Defect formation energy, maximum shift of a host atom and outward shift of the neighbours for a set of zinc vacancies

Listed here are defect formation energy, maximum shift of a host atom and outward shift of the neighbours for 11 zinc vacancies. They were obtained from calculations with VASP at the PBE level.

| crystal | crystal structure | defect | defect formation energy (eV) | max. shift of a host atom (Å) | mean outward shift of neighbours (Å) |
|---|---|---|---|---|---|
| MgZn2O3 | P3m1 | Zn vacancy (site 2 of 4), cell of 35 atoms | 5.40 | 0.3 | 0.30 |
| MgZn4O5 | R3m | Zn vacancy (site 4 of 4), cell of 29 atoms | 5.39 | 0.3 | 0.25 |
| ZnO | P4_2/mnm | Zn vacancy, cell of 31 atoms | 5.16 | 0.3 | 0.23 |
| MgZn5O6 | R3 | Zn vacancy (site 3 of 3), cell of 23 atoms | 5.48 | 0.2 | 0.23 |
| MgZn3O4 | Pmm2 | Zn vacancy (site 2 of 2), cell of 31 atoms | 5.48 | 0.2 | 0.21 |
| ZnBeO2 | P3m1 | Zn vacancy, cell of 35 atoms | 4.74 | 0.1 | 0.01 |
| ZnS | wurtzite | Zn vacancy, cell of 35 atoms | 4.04 | 0.1 | −0.01 |
| ZnCdSe2 | R3m | Zn vacancy, cell of 27 atoms | 3.22 | 0.2 | −0.03 |
| Zn4CdS5 | R3m | Zn vacancy (site 1 of 4), cell of 29 atoms | 4.03 | 0.2 | −0.04 |
| ZrZn2 | cubic Laves | Zn vacancy, cell of 23 atoms | 1.77 | 0.1 | −0.07 |
| ZnTe | Imm2 | Zn vacancy, −3% biaxial strain in the (110) plane, cell of 31 atoms | 1.13 | 0.3 | −0.22 |

The 6 crystals that contain oxygen have a mean defect formation energy of 5.28 eV. For the others the mean is 2.84 eV. There is a tendency for the outward shift of the neighbours to be larger in crystals whose defect formation energy is higher, with some exceptions. The Zn vacancy in MgZn3O4 and the Zn vacancy in MgZn4O5 do not follow this tendency. The Zn vacancy in MgZn3O4 has the higher defect formation energy (5.48 eV against 5.39 eV), but its outward shift of the neighbours (0.21 Å) is smaller than that of the Zn vacancy in MgZn4O5 (0.25 Å).